# Volume per atom and transverse speed of sound of crystals that contain carbon

Calculations with SevenNet-0, carried out in SevenNet, yielded the volume per atom and transverse speed of sound of the 8 crystals that contain carbon shown in the table. The mean atomic mass follows from the composition and is therefore not a calculated result.

```
crystal     structure  volume per atom (Å³)  transverse speed of sound (km/s)  mean atomic mass (u)
Ta6CN2          P-31m                 13.74                             2.295                 125.1
Hf4C3O           R-3m                 12.35                             2.898                  95.7
ErTaC2           R-3m                 13.10                             2.916                  93.1
Hf6TaNbC8        C2/m                 12.23                             3.426                  90.1
In2CO            P3m1                 16.93                             2.403                  64.4
ErVC2            R-3m                 11.79                             3.148                  60.6
Ag2CS3         Cmc2_1                 20.69                             1.295                  54.0
TaSi5Ge3C3         Cm                 15.18                             2.591                  47.9
```

Crystals with a higher transverse speed of sound tend to have a smaller volume per atom. An exception is formed by ErTaC2 and Hf4C3O: ErTaC2 has the higher transverse speed of sound (2.916 km/s against 2.898 km/s), yet its volume per atom is larger (13.10 Å³ against 12.35 Å³). The highest transverse speed of sound in the table is found for Hf6TaNbC8 (3.426 km/s), the lowest for Ag2CS3 (1.295 km/s).